The effective electron mass, minimum optical phonon frequency and volume per atom of crystals that contain oxygen

For 11 crystals that contain oxygen, the following table gives the effective electron mass, minimum optical phonon frequency and volume per atom as calculated with rev-vdW-DF2 in VASP.

| crystal | structure | electron mass (mₑ) | min. optical phonon at Γ (cm⁻¹) | volume per atom (Å³) |
|---|---|---|---|---|
| NiH2O2 | P-3m1 | 1.54 | 314.2 | 7.6 |
| MnH2O2 | P-3m1 | 0.40 | 219.8 | 8.8 |
| SrSnO2 | P4mm | 0.38 | 144.0 | 16.9 |
| SrO | P4/nmm | 0.38 | 130.5 | 16.7 |
| GeO | P4/nmm | 0.34 | 111.0 | 14.3 |
| V2Sn3O8 | C2 | 1.58 | 25.9 | 15.5 |
| HfPbO3 | P4mm | 0.31 | -50.1 | 14.2 |
| SnPbO3 | P4mm | 0.26 | -59.9 | 14.0 |
| MgPbO2 | P4/nmm | 0.40 | -92.8 | 18.3 |
| NbPb2BiO6 | Pmm2 | 0.54 | -129.1 | 17.0 |
| Ca2SO | P-4m2 | 0.54 | -203.2 | 17.4 |

The minimum optical phonon frequency is highest for NiH2O2, at 314.2 cm⁻¹, and lowest for Ca2SO, at -203.2 cm⁻¹. On the whole, the minimum optical phonon frequency falls as the volume per atom rises, with some exceptions. SrSnO2 and SnPbO3 go against this tendency: SrSnO2 has the larger volume per atom (16.9 Å³ against 14.0 Å³), yet its minimum optical phonon frequency is higher (144.0 cm⁻¹ against -59.9 cm⁻¹). SrO and NbPb2BiO6 have nearly the same volume per atom, 16.7 Å³ and 17.0 Å³, but their minimum optical phonon frequency differs clearly: 130.5 cm⁻¹ against -129.1 cm⁻¹. Splitting the table, we find a mean minimum optical phonon frequency of -83.0 cm⁻¹ for the 4 crystals that contain lead and of 106.0 cm⁻¹ for the rest.

We give imaginary frequencies with a negative sign in the table. A structure with such a frequency is not stable in the form shown.